# Crystals that contain oxygen: band gaps

For 14 crystals that contain oxygen I ran MS2 calculations in VASP. The table gives the resulting band gaps. The structures were relaxed beforehand with r2SCAN. I took the mean atomic mass from the formula, not from the calculations.

```
crystal    structure  mean atomic mass (u)  band gap (eV)
PbO2          rutile                 79.73           0.00
TiAlO3           R3c                 24.57           0.00
ZrHf2NbO8       C2/m                 55.76           0.00
ScAl2SiNO       R-3m                 26.17           0.00
NaLaNb2O6     P4/mmm                 44.37           0.00
BaSrNb2O6     P4/mmm                 50.68           0.00
Ba2FeMoO6      Fm-3m                 52.24           1.22
Hf2N2O          C2/m                 80.20           2.17
BiSbO3           R-3                 75.75           2.20
NaLaTi2O6     P4/mmm                 35.36           2.36
ZrSiGe2O6       Amm2                 36.06           2.68
Ba2ZrSnO6     P4/mmm                 58.06           2.71
La2Ti2O7       Fd-3m                 44.14           3.25
InPO4         P3_121                 34.96           3.52
```

3 crystals contain niobium. Their band gap averages 0.00 eV, against 1.83 eV for the remaining ones. The mean atomic mass does not track the band gap here, as far as I can see.